Results for point defects in crystals that contain boron: outward shift of the neighbours, maximum shift of a host atom and defect formation energy

The table lists outward shift of the neighbours, maximum shift of a host atom and defect formation energy for 14 point defects in crystals that contain boron. All values were calculated with PET-OMAD-S in UPET.

```
crystal    crystal structure                                            defect  mean outward shift of neighbours (Å)  max. shift of a host atom (Å)  defect formation energy (eV)
B3AsN2                  P3m1         B vacancy (next to 3 N), cell of 53 atoms                                  0.17                          1.645                        -2.509
ScTaB4                  Pmmm         B vacancy (site 2 of 2), cell of 23 atoms                                  0.06                          0.085                         2.587
WB2                 P6_3/mmc         B vacancy (site 1 of 3), cell of 47 atoms                                  0.01                          0.043                         2.530
BaIr2B2               I4/mmm                       B vacancy, cell of 24 atoms                                  0.00                          0.070                         1.556
SrHfB2C2               P-3m1                      Hf vacancy, cell of 23 atoms                                 -0.04                          0.061                         1.979
InBP2                    R3m   B-on-P antisite (3-fold site), cell of 28 atoms                                 -0.21                          0.378                         2.067
Be2B            antifluorite                      Be vacancy, cell of 47 atoms                                 -0.04                          0.042                         2.798
Al8BC5                  R-3m  C-on-Al antisite (site 3 of 4), cell of 42 atoms                                 -0.25                          0.417                         3.037
AlGa2BAs4               P3m1       As vacancy (next to 4 Ga), cell of 31 atoms                                 -0.27                          0.492                         2.547
Ru2B3               P6_3/mmc  Ru-on-B antisite (6-fold site), cell of 40 atoms                                  0.18                          0.183                         7.268
LiB2C4                  Cmmm                       B vacancy, cell of 27 atoms                                  0.07                          0.148                         4.241
LaIr3B2               P6/mmm                       B vacancy, cell of 35 atoms                                  0.11                          0.196                         0.508
CaRh2B2                 Fddd                       B vacancy, cell of 29 atoms                                 -0.03                          0.070                         1.563
Ti2TaNbB8               Pmmm         B vacancy (site 2 of 2), cell of 23 atoms                                  0.01                          0.037                         1.743
```

The maximum shift of a host atom ranges from 0.037 Å for the B vacancy in Ti2TaNbB8 to 1.645 Å for the B vacancy in B3AsN2. In this table the defect formation energy and the maximum shift of a host atom show no clear relation. Each defect is neutral. Its energy assumes that atoms are exchanged with the pure elements.